# Distance to the site's neighbours, maximum atomic spin moment and change in volume per atom of point defects in crystals that contain tellurium

For 11 point defects in crystals that contain tellurium I calculated the distance to the site's neighbours, maximum atomic spin moment and change in volume per atom with PBE, using VASP, and collected the results below.

<table>
<tr><th>crystal</th><th>crystal structure</th><th>defect</th><th>mean distance to neighbours (Å)</th><th>max. spin moment of an atom (μB)</th><th>change in volume (%)</th></tr>
<tr><td>EuTe</td><td>I4/mmm</td><td>25% Yb, −2% biaxial strain in the (001) plane</td><td>3.196</td><td>6.6</td><td>-0.6</td></tr>
<tr><td>EuPb3Te4</td><td>Pm-3m</td><td>12.5% Sb</td><td>3.219</td><td>6.5</td><td>-1.0</td></tr>
<tr><td>Mg3MnTe4</td><td>P-4m2</td><td>Cu-doped, cell of 32 atoms</td><td>2.649</td><td>4.2</td><td>-1.1</td></tr>
<tr><td>K2MnTe2</td><td>Ibam</td><td>25% Sb</td><td>2.674</td><td>4.0</td><td>-0.6</td></tr>
<tr><td>MnTe</td><td>NiAs type</td><td>Fe-doped, −3% biaxial strain in the (0001) plane, cell of 36 atoms</td><td>2.791</td><td>3.9</td><td>-0.6</td></tr>
<tr><td>MnTe2</td><td>Pa-3</td><td>12.5% Bi</td><td>2.883</td><td>3.6</td><td>2.3</td></tr>
<tr><td>Cr5Te8</td><td>P-3m1</td><td>20% V</td><td>2.813</td><td>3.0</td><td>-0.9</td></tr>
<tr><td>MgZn2HgTe4</td><td>P-4m2</td><td>V-doped, cell of 32 atoms</td><td>2.704</td><td>2.4</td><td>0.5</td></tr>
<tr><td>TeO2</td><td>P4_32_12</td><td>P-doped, cell of 24 atoms</td><td>2.484</td><td>0.3</td><td>6.1</td></tr>
<tr><td>Li3SbTe4</td><td>P-43m</td><td>P-doped, cell of 32 atoms</td><td>2.609</td><td>0.3</td><td>-2.2</td></tr>
<tr><td>Zn5HgTeS5</td><td>P3m1</td><td>Ga-doped, cell of 36 atoms</td><td>2.535</td><td>0.2</td><td>1.4</td></tr>
</table>

Crystals with a larger distance to the site's neighbours mostly have a larger maximum atomic spin moment as well, though not in every case. Compare Cr5Te8 with 20% V and Cu-doped Mg3MnTe4: Cr5Te8 with 20% V has a distance to the site's neighbours of 2.813 Å and Cu-doped Mg3MnTe4 one of 2.649 Å, so Cr5Te8 with 20% V has the larger distance to the site's neighbours. Its maximum atomic spin moment is smaller, though: 3.0 μB for Cr5Te8 with 20% V, 4.2 μB for Cu-doped Mg3MnTe4. The largest maximum atomic spin moment belongs to EuTe with 25% Yb (6.6 μB), the smallest to Ga-doped Zn5HgTeS5 (0.2 μB).